Table of mean nearest-neighbour distance and density for crystals of three elements

This table gathers calculated mean nearest-neighbour distance and density for 16 crystals of three elements. The calculations were done in Quantum ESPRESSO with PBEsol.

| crystal | structure | mean nearest-neighbour distance (Å) | density (g/cm³) |
|---|---|---|---|
| BaSrCd10 | P6/mmm | 3.01 | 7.61 |
| RbGeBr3 | cubic perovskite | 2.94 | 4.13 |
| Sc2GeTe4 | I-4m2 | 2.88 | 5.71 |
| CdSn3S4 | Pm-3m | 2.82 | 5.50 |
| Hg3Te2Se | P3m1 | 2.74 | 7.90 |
| AgPtRu2 | P3m1 | 2.65 | 14.45 |
| NaZn4As3 | P4/mmm | 2.62 | 5.25 |
| CsCrCl3 | C2/m | 2.61 | 3.58 |
| AlIn4As5 | R3m | 2.58 | 5.28 |
| Al6Ni5Pd | C2/m | 2.48 | 6.40 |
| NaAuCl4 | P2_1/c | 2.38 | 3.95 |
| Zr2MoN3 | P-3m1 | 2.22 | 8.00 |
| TiNb3N4 | Pm-3m | 2.17 | 7.76 |
| CdCo3N | Pm-3m | 2.05 | 9.28 |
| KTcO4 | I4_1/a | 1.90 | 3.32 |
| Al3GaO6 | R32 | 1.88 | 4.61 |

BaSrCd10 has the largest mean nearest-neighbour distance here, 3.01 Å, while Al3GaO6 has the smallest mean nearest-neighbour distance, 1.88 Å. In this table the mean nearest-neighbour distance and the density are not related in any clear way. AgPtRu2 and NaZn4As3 have nearly the same mean nearest-neighbour distance (2.65 Å and 2.62 Å) but clearly different densities: 14.45 g/cm³ and 5.25 g/cm³.